**A table of crystals that contain oxygen and their degree of spin polarisation near the Fermi level and net spin moment per atom**

Here are 16 crystals that contain oxygen with their degree of spin polarisation near the Fermi level and net spin moment per atom. None of these numbers were measured. They come from LDA calculations run in SIESTA. The structures themselves were not relaxed here. That was done before, with PBE.

```
crystal	structure	degree of spin polarisation (%)	net moment per atom (μB)
MgFeO3	R-3	100	0.400
LiTiC2O6	R32	100	0.099
Sr2RuSnO6	C2/m	96	0.200
Ca2TiCrO6	P4/mmm	90	0.195
SrCaVO4	I4mm	79	0.113
Mn3Cu2O5	R-3m	78	1.286
Li2IrWO6	R-3	41	0.083
Li2TaOsO6	R3	31	0.163
FeRuBi2O6	R3	28	0.388
SrRu2PbO6	I-42m	22	0.283
SrRuO3	I4/mcm	15	0.293
BaSrRu2O6	P4/mmm	11	0.307
Sr2TiRuO6	P4/mmm	9	0.000
BaYFeCuO5	P4mm	7	0.497
BaRu2PbO6	Imm2	3	0.294
BaCaRu2O6	Imm2	2	0.265
```

SrCaVO4 and Mn3Cu2O5 have nearly the same degree of spin polarisation near the Fermi level, 79 % and 78 %. Their net spin moment per atom differs clearly, though: 0.113 μB against 1.286 μB. The degree of spin polarisation near the Fermi level and the net spin moment per atom show no clear link in this table.